**Computed distance to the site's neighbours, change in volume per atom and maximum gap near the Fermi level, point defects in crystals that contain indium**

This table gives calculated distance to the site's neighbours, change in volume per atom and maximum gap near the Fermi level of 14 point defects in crystals that contain indium. The calculations were done with r2SCAN+D3(BJ)-ATM in the unnamed plane-wave code.

| crystal | crystal structure | defect | mean distance to neighbours (Å) | change in volume (%) | max. gap near the Fermi level (eV) |
|---|---|---|---|---|---|
| GaInO3 | P6_3/mmc | 25% Al | 1.8872 | -1.36 | 2.305 |
| Ba2In2O5 | Ima2 | Si-doped, cell of 36 atoms | 1.9853 | -3.01 | 0.995 |
| Al3InO6 | R3 | Ga-doped, cell of 40 atoms | 1.9897 | 0.64 | 4.383 |
| In2O3 | R-3c | V-doped, cell of 40 atoms | 2.0596 | -1.29 | 2.059 |
| InAgO2 | R-3m | Zn-doped, cell of 28 atoms | 2.1203 | -2.51 | 0.846 |
| YAl3In2N6 | P3m1 | C-doped, cell of 48 atoms | 2.2330 | 0.53 | 1.319 |
| In2Si2O7 | C2/m | Br-doped, cell of 44 atoms | 2.2546 | 4.45 | 3.198 |
| Sc7InN8 | C2/m | 6.25% C | 2.2717 | 0.76 | 0.561 |
| MgAlInSe4 | I-4 | Si-doped, cell of 56 atoms | 2.2882 | 0.81 | 2.288 |
| AlGaIn2P4 | Cm | 25% Si, −2% biaxial strain in the (001) plane | 2.3238 | -1.64 | 1.300 |
| InAg2BSe4 | I-4 | Bi-doped, cell of 32 atoms | 2.3692 | 1.47 | 0.358 |
| CuInS2 | I-42d | Hf-doped, cell of 32 atoms | 2.4217 | 0.50 | 0.605 |
| InSiTe3 | P-31m | Bi-doped, cell of 30 atoms | 2.6558 | -0.20 | 0.234 |
| InCuTe2 | I-42d | Ag-doped, cell of 32 atoms | 2.7476 | 1.45 | 0.474 |

A larger maximum gap near the Fermi level tends to come with a smaller distance to the site's neighbours. The trend does not always hold. Br-doped In2Si2O7 has a larger maximum gap near the Fermi level than Si-doped Ba2In2O5 (3.198 eV against 0.995 eV), yet its distance to the site's neighbours is larger: 2.2546 Å compared with 1.9853 Å. Si-doped MgAlInSe4 and Zn-doped InAgO2 also run against the trend. The maximum gap near the Fermi level of Si-doped MgAlInSe4 is larger (2.288 eV against 0.846 eV), but the distance to the site's neighbours of Si-doped MgAlInSe4, 2.2882 Å, is larger than the 2.1203 Å found for Zn-doped InAgO2.